# The maximum zone-centre phonon frequency without LO shift, Debye temperature, elastic constant C44 and elastic constant C33 of crystals of space group P6_3/mmc from calculations

The table lists the maximum zone-centre phonon frequency without LO shift, Debye temperature, elastic constant C44 and elastic constant C33 of 16 crystals of space group P6_3/mmc. We calculate all values with PET-MAD-S 1.6 in UPET.

```
crystal	max. phonon at Γ, no LO shift (cm⁻¹)	elastic Debye temperature (K)	C44 (GPa)	C33 (GPa)
BaIn2P2	269.97	271.03	30.8	100.7
Ti2SiN	560.10	676.72	150.4	298.8
Li2MgSn	361.37	325.29	13.2	61.0
HfNbN2	622.61	507.22	154.9	430.4
Ta2CS	666.28	397.82	118.4	327.0
Ti2Al3C4	903.43	910.92	160.4	305.1
GaInS3	370.14	309.28	39.8	141.9
Ti4SiC3	667.95	790.09	157.9	345.6
GaInO3	672.59	525.61	103.6	292.1
Sc2Ga	259.87	399.28	51.5	128.5
Al	339.02	446.30	25.3	137.2
GaInSe3	263.99	205.35	28.3	108.8
Hf4SiC3	649.78	445.40	143.2	287.7
TiAlMo2C2	646.76	578.67	129.0	297.5
NaIn2	168.04	213.27	15.2	39.4
TiNb2AlC2	668.55	663.39	162.0	297.1
```

Crystals with a higher elastic constant C44 tend to have a higher elastic constant C33 as well. TiNb2AlC2 does not follow this trend. Its elastic constant C44 is higher than that of Ta2CS (162.0 GPa against 118.4 GPa), but its elastic constant C33 is lower (297.1 GPa against 327.0 GPa).